This table covers 12 crystals that contain sodium. For each, it gives the formation energy and volume per atom, calculated with PBE in VASP.

```
crystal             formation energy (eV/atom)  volume per atom (Å³)
Na2ZnS2 (P2_1/c)                         -0.99                  21.7
RbNaAu6S4 (Cm)                           -0.29                  27.4
CsRbNa4B2O6 (Pmm2)                       -1.96                  14.7
NaW7 (P-4m2)                              0.63                  16.5
NaCrTeS4 (P2/m)                          -0.49                  23.9
NaCuO2 (C2/m)                            -1.00                  12.2
RbNa2BO3 (Pmmn)                          -1.97                  14.3
NaLiBi2O6 (Cmmm)                         -1.05                  13.8
NaLiPtH4 (I-4m2)                         -0.37                  11.6
NaZr2CoH11 (C2/m)                        -0.10                   9.0
NaIn2 (P6/mmm)                           -0.12                  27.2
NaTi4BiO8 (R3m)                          -2.41                  12.3
```

- The formation energy ranges from -2.41 eV/atom for NaTi4BiO8 to 0.63 eV/atom for NaW7.
- Formation energy and volume per atom vary without a clear pattern across the table.
- Na2ZnS2 and NaCuO2 nearly match in formation energy: -0.99 eV/atom against -1.00 eV/atom. In volume per atom they do not: 21.7 Å³ against 12.2 Å³.
- On average, the formation energy is -1.68 eV/atom for the 5 crystals that contain oxygen. For the rest, it is -0.25 eV/atom.

With PBE, calculated volumes usually exceed measured ones slightly. The densities are correspondingly slightly low. Some of these crystals exist only on paper. The calculations do not show whether all of them can be made.